The table below lists the Fermi velocities of 6 crystals of four elements, as calculated with PBE in PySCF. Relaxation of the crystal structures had been carried out with PBEsol in advance. The values of the mean atomic mass follow directly from the chemical formula and are not calculated results.

| crystal | structure | mean atomic mass (u) | mean Fermi velocity (×10⁵ m/s) |
|---|---|---|---|
| MnCoRuSi | F-43m | 60.76 | 1.8 |
| TaNbAsP | Imm2 | 94.94 | 3.3 |
| CdSnAsP | R3m | 84.25 | 3.7 |
| MnFeNiPd | P4mm | 68.97 | 3.9 |
| LaCdCuPd | F-43m | 105.32 | 5.4 |
| EuCdCuPd | F-43m | 108.58 | 6.7 |

For most entries, a higher mean atomic mass is accompanied by a higher Fermi velocity. This does not hold for TaNbAsP and MnFeNiPd. The mean atomic mass of TaNbAsP is higher (94.94 u against 68.97 u), but its Fermi velocity is lower (3.3 ×10⁵ m/s against 3.9 ×10⁵ m/s).